Table of density and mean nearest-neighbour distance for crystals of three elements

Using VASP 6.6.1 with PBEsol, density and mean nearest-neighbour distance were calculated for 19 crystals of three elements. The table gives the results. Mean atomic mass follows from the chemical formula alone and is given for comparison.

```
crystal                     density (g/cm³)  mean atomic mass (u)  mean nearest-neighbour distance (Å)
CsSnBr3 (cubic perovskite)             4.28                  98.3                                 3.11
Ag2AuBi2 (Cmce)                       12.23                 166.1                                 2.88
LaGaIn (P-6m2)                         6.96                 107.8                                 2.87
InTlS2 (P6_3/mmc)                      6.82                  95.8                                 2.77
NaAlGe (half-Heusler)                  3.24                  40.9                                 2.73
TaW4Mo3 (Cmmm)                        15.82                 150.5                                 2.72
TaWGe4 (P4/mmm)                       11.79                 109.2                                 2.71
MgNb6In (Pm-3)                         8.04                  87.1                                 2.66
InCu2Au (P-3m1)                       11.55                 109.7                                 2.66
MgMn3Se4 (P-4m2)                       4.40                  63.1                                 2.48
BiOF (Pbcm)                            9.26                  81.3                                 2.34
Fe4Se3S3 (R32)                         6.36                  55.6                                 2.23
LaCo2C2 (I4/mmm)                       7.90                  56.2                                 2.12
Zr3NbO8 (P-4m2)                        6.29                  41.2                                 2.07
Ga4PN3 (Pm)                            5.50                  44.0                                 2.00
DyTaO4 (P2/c)                          9.24                  67.9                                 1.98
Si2GeC2 (R3m)                          4.10                  30.6                                 1.96
AlP3N4 (P-43m)                         3.26                  22.0                                 1.92
MgCdC12 (P6/mmm)                       2.79                  20.1                                 1.66
```

- At 3.11 Å, the mean nearest-neighbour distance of CsSnBr3 is the largest in the set, while MgCdC12 sits at the bottom with 1.66 Å.
- Sorting by mean atomic mass puts the crystals roughly, but not strictly, in order of rising mean nearest-neighbour distance.
- Compare BiOF with NaAlGe. The mean atomic mass of BiOF is 81.3 u, that of NaAlGe 40.9 u, and yet the mean nearest-neighbour distance of BiOF (2.34 Å) is smaller than that of NaAlGe (2.73 Å).
- The mean atomic mass hardly separates NaAlGe (40.9 u) from Zr3NbO8 (41.2 u), yet the mean nearest-neighbour distance does: 2.73 Å against 2.07 Å.